### Table of c-axis phonon-limited electron mobility at 300 K and density for crystals of three elements

Calculated values, r2SCAN in VASP: c-axis phonon-limited electron mobility at 300 K and density for 11 crystals of three elements, one row per crystal. The mobility also draws on other calculations: HSE06 bands from VASP, and GGA electron–phonon couplings from Quantum ESPRESSO.

```
crystal   structure  c-axis phonon-limited electron mobility at 300 K (cm²/(V s))  density (g/cm³)
AlGa2Sb3      I-4m2                                                      12121.38              5.1
SrCa2P2       P-3m1                                                         25.86              2.7
Ca2SeS         R-3m                                                         71.39              3.2
ScAuO2         R-3m                                                         59.98              8.2
ZnBeO2        I-42d                                                        154.99              4.9
AlIn2As3       P3m1                                                       6263.07              5.0
InBN2         P-4m2                                                        655.79              6.4
ScAlN2       P4/nmm                                                          1.97              4.1
BaMg2Sb2      P-3m1                                                         35.09              4.4
Sc3GaN4        R-3m                                                        402.09              4.9
Sr2TeS         R-3m                                                         54.82              4.3
```

On the whole the c-axis phonon-limited electron mobility at 300 K goes up with the density, with some exceptions. ScAuO2 and AlIn2As3 do not fit the trend: density 8.2 g/cm³ against 5.0 g/cm³, yet c-axis phonon-limited electron mobility at 300 K 59.98 cm²/(V s) against 6263.07 cm²/(V s), so the c-axis phonon-limited electron mobility at 300 K of ScAuO2 is lower.